For 15 crystals that contain selenium, the Poisson's ratio, transverse speed of sound, shear modulus and mean nearest-neighbour distance given below were calculated at the MACE-MPA-0+D3(BJ) level using MACE 0.3.16.

| crystal | structure | Poisson's ratio | transverse speed of sound (km/s) | shear modulus (GPa) | mean nearest-neighbour distance (Å) |
|---|---|---|---|---|---|
| Cd4Hg4Te6SeS | Pmm2 | 0.36 | 1.4 | 12.20 | 2.718 |
| CdSe | wurtzite | 0.38 | 1.5 | 11.58 | 2.657 |
| MnCdSe2 | Cm | 0.39 | 1.5 | 10.58 | 2.560 |
| Cd4Hg2SeS5 | P3m1 | 0.40 | 1.4 | 11.98 | 2.556 |
| In2CdSe2S2 | C2 | 0.30 | 1.8 | 15.89 | 2.536 |
| In2CdSeS3 | P1 | 0.29 | 2.0 | 17.81 | 2.510 |
| Zn2Cd2TeSe2S | P3m1 | 0.35 | 1.8 | 16.61 | 2.508 |
| Mg2Cd4SeS5 | P3m1 | 0.39 | 1.8 | 13.22 | 2.504 |
| NaAl2AgSe4 | I-4 | 0.41 | 1.4 | 8.41 | 2.474 |
| LiGa2AgSe4 | I-4 | 0.35 | 1.8 | 15.29 | 2.461 |
| CuAgSe | Cmcm | 0.33 | 1.5 | 16.40 | 2.448 |
| Hg3SeS2 | C2 | 0.28 | 1.3 | 13.53 | 2.446 |
| BeCd3Se2S2 | Cmm2 | 0.35 | 2.0 | 19.20 | 2.318 |
| ZrHfSeO3 | Pmm2 | 0.30 | 2.5 | 42.93 | 2.126 |
| TeSe3O12 | P-1 | 0.21 | 3.7 | 74.31 | 1.850 |

A higher shear modulus is, for the most part, accompanied by a smaller mean nearest-neighbour distance. The tendency does not hold for In2CdSeS3 and Hg3SeS2. Although In2CdSeS3 has a higher shear modulus (17.81 GPa, against 13.53 GPa for Hg3SeS2), its mean nearest-neighbour distance of 2.510 Å is larger than the 2.446 Å of Hg3SeS2. Of all entries, the mean nearest-neighbour distance is largest for Cd4Hg4Te6SeS, at 2.718 Å, and smallest for TeSe3O12, at 1.850 Å.